The table below summarises the elastic constant C44, elastic constant C11, elastic constant C12 and shear modulus of 8 crystals of two elements. All values were obtained from PBE+SOC calculations performed in SIESTA 5.4.2.

| crystal | structure | C44 (GPa) | C11 (GPa) | C12 (GPa) | shear modulus (GPa) |
|---|---|---|---|---|---|
| MgS | zinc blende | 28.1 | 67 | 45.8 | 19.1 |
| BaSe | rock salt | 16.1 | 85 | 13.8 | 22.3 |
| BaO | rock salt | 38.3 | 126 | 43.1 | 39.5 |
| InN | wurtzite | 41.7 | 180 | 84.1 | 47.2 |
| HfN | rock salt | 104.1 | 549 | 102.0 | 142.1 |
| MgTe | zinc blende | 18.3 | 46 | 29.6 | 13.2 |
| ZrN | rock salt | 116.5 | 512 | 104.8 | 145.9 |
| BaS | rock salt | 18.6 | 94 | 17.3 | 25.0 |

A higher elastic constant C12 is, for the most part, accompanied by a higher elastic constant C44. One exception is MgS relative to BaO. The elastic constant C12 is 45.8 GPa for MgS and 43.1 GPa for BaO, but the elastic constant C44 of MgS, 28.1 GPa, is lower than the 38.3 GPa of BaO.